## Table of density of states near the Fermi level, Fermi velocity and density for crystals that contain silicon

Calculated data: density of states near the Fermi level, Fermi velocity and density of 10 crystals that contain silicon. Method: PBEsol. Program: GPAW.

| crystal | structure | DOS within 0.2 eV of the Fermi level (states/eV per atom) | mean Fermi velocity (×10⁵ m/s) | density (g/cm³) |
|---|---|---|---|---|
| SiC | WC type | 0.29 | 10.746 | 3.701 |
| PtSi | wurtzite | 0.32 | 9.308 | 9.766 |
| ZnSiSb2 | P4/mmm | 0.45 | 10.527 | 6.746 |
| NiWSi2 | P4/mmm | 0.46 | 4.783 | 9.827 |
| InSi | I-4m2 | 0.47 | 10.445 | 5.787 |
| LaSi2 | I4/mmm | 0.49 | 6.451 | 4.398 |
| HfNbSi2 | Pmmm | 0.55 | 5.281 | 8.373 |
| TaNbSiC | Pmm2 | 0.57 | 2.888 | 9.163 |
| LaNi2Si | R-3m | 0.71 | 4.250 | 6.945 |
| IrMoSi | half-Heusler | 0.73 | 3.842 | 10.750 |

Density of states near the Fermi level ranges from 0.29 states/eV per atom for SiC to 0.73 states/eV per atom for IrMoSi. There is a tendency here. Crystals with a higher density of states near the Fermi level usually have a lower Fermi velocity. An example that breaks the trend is LaSi2, whose density of states near the Fermi level of 0.49 states/eV per atom is higher than the 0.46 states/eV per atom of NiWSi2, but whose Fermi velocity of 6.451 ×10⁵ m/s is higher than the 4.783 ×10⁵ m/s of NiWSi2.